Listed here are the density and mean nearest-neighbour distance of 16 crystals of space group P4/nmm. All values were obtained from rSCAN calculations run in VASP.

| crystal | density (g/cm³) | mean nearest-neighbour distance (Å) |
|---|---|---|
| CsNaTe | 3.9 | 3.43 |
| Bi | 10.1 | 3.26 |
| RbCdSb | 5.1 | 3.23 |
| Hf2Sb | 12.2 | 2.88 |
| HfAg | 12.4 | 2.88 |
| HfAu | 16.3 | 2.84 |
| TiAl | 3.8 | 2.82 |
| NaMgAs | 3.0 | 2.76 |
| NaZnAs | 4.5 | 2.73 |
| Fe2Sb | 8.1 | 2.64 |
| Cu2Sb | 8.5 | 2.58 |
| PdMoGe | 9.6 | 2.58 |
| NaFeAs | 5.0 | 2.53 |
| PdIrGe | 13.1 | 2.42 |
| NiSiGe | 6.2 | 2.38 |
| VN | 6.2 | 2.03 |

In this set of crystals, density and mean nearest-neighbour distance do not appear to be related in any clear way. The 3 crystals that contain hafnium have a mean density of 13.6 g/cm³. For the remaining crystals it is 6.7 g/cm³.